# Computed formation energies for a set of crystals of four elements

The table lists the formation energies of 7 crystals of four elements, calculated with PBE in VASP. The mean atomic mass is not a calculated result but follows directly from the formula.

```
crystal      structure  mean atomic mass (u)  formation energy (eV/atom)
CuAgIrMo          P3m1                 114.9                       0.068
Y2Sc3InSb6          Cm                  96.5                      -0.774
Ta4Nb4P7C         Imm2                  82.8                      -0.831
Ti4Fe6CoGe6      Im-3m                  60.1                      -0.406
Nb4SiCN2          C2/m                  55.0                      -0.681
Ga4SbAs2P           Cm                  72.7                      -0.282
NdAl3GaFe         Pmma                  58.5                      -0.420
```

The formation energy is highest for CuAgIrMo, at 0.068 eV/atom, and lowest for Ta4Nb4P7C, at -0.831 eV/atom. The formation energy and the mean atomic mass do not appear to be related in any consistent way here.